For 12 films that contain hafnium, the surface energy and mean nearest-neighbour distance were calculated with SevenNet-l3i5, using SevenNet. The values are collected below.

| crystal | crystal structure | film | surface energy (J/m²) | mean nearest-neighbour distance (Å) |
|---|---|---|---|---|
| HfTi2N3(10-10) | P-3m1 | 5.3 Å | 2.45 | 1.980 |
| ZrHfO4(100) | P2_1 | 5.1 Å | 1.37 | 2.011 |
| Hf2TiCN2(010) | Imm2 | 4.5 Å | 1.39 | 2.102 |
| HfTaO4(101) | P4/mmm | 5.8 Å | 0.80 | 2.108 |
| Hf3N2(11-20) | R-3m | 9.6 Å | 1.61 | 2.165 |
| Hf2NbN3(001) | Immm | 14.2 Å | 2.25 | 2.216 |
| HfC(001) | rock salt | 13.8 Å | 1.95 | 2.274 |
| Hf3Co2Ge3(001) | Cmcm | 13.2 Å | 1.36 | 2.480 |
| HfSi(100) | Pnma | 3.4 Å | 2.10 | 2.520 |
| HfAlPd(110) | half-Heusler | 6.5 Å | 1.39 | 2.606 |
| Hf2NiRu(110) | Heusler | 11.4 Å | 1.15 | 2.670 |
| Hf2Ag(001) | I4/mmm | 11.8 Å | 2.15 | 2.959 |

Of the crystals in the table, Hf2Ag(001) has the largest mean nearest-neighbour distance, 2.959 Å, and HfTi2N3(10-10) the smallest, 1.980 Å. Knowing the mean nearest-neighbour distance of a crystal in this set says little about its surface energy.